# Crystals of space group P6_3mc: volume per atom, band gap and density from calculation

The volume per atom, band gap and density shown for these 17 crystals of space group P6_3mc are calculated values, obtained with WC in SIESTA 5.4.2. The mean atomic mass column is read off the formula, not computed in the runs.

```
crystal	volume per atom (Å³)	band gap (eV)	density (g/cm³)	mean atomic mass (u)
MgS	23.1	3.281	2.024	28.18
TiGeO4	23.0	4.292	2.225	30.75
TiSiC2	11.8	1.141	3.527	24.99
MgTe	34.0	2.434	3.709	75.95
SiSn	27.4	0.298	4.449	73.40
ZrSiC2	13.3	0.795	4.471	35.83
Zn3SeS2	20.7	1.697	4.533	56.54
CdS	25.1	1.195	4.779	72.23
AlGa2N3	11.2	2.475	5.144	34.74
NbGaC2	13.4	0.176	5.802	46.66
TiSn	23.8	0.000	5.807	83.29
ZnHgS2	22.5	0.491	6.082	82.52
SnC	16.4	0.916	6.634	65.36
MoSn	22.4	0.000	7.953	107.33
TiAlWC	13.3	0.000	8.456	67.67
NbAlWC	13.8	0.000	9.498	78.93
LuAuSn	22.3	0.000	12.197	163.55
```

At the top stands LuAuSn, whose density of 12.197 g/cm³ is the highest in the table. At the other end lies MgS, at 2.024 g/cm³. A higher density generally goes with a smaller band gap here, although individual crystals may not follow it. AlGa2N3 and TiSiC2 do not fit the pattern. The density of AlGa2N3, 5.144 g/cm³, is higher than that of TiSiC2, 3.527 g/cm³, but its band gap is larger: 2.475 eV versus 1.141 eV. CdS and SiSn break the pattern as well. At 4.779 g/cm³, CdS has the higher density of the two, compared with 4.449 g/cm³ for SiSn, and its band gap is nevertheless larger, at 1.195 eV against 0.298 eV. Those that contain aluminium, 3 in all, reach a mean density of 7.699 g/cm³, while the remaining crystals average 5.299 g/cm³.

Measured band gaps are usually larger than those calculated with WC.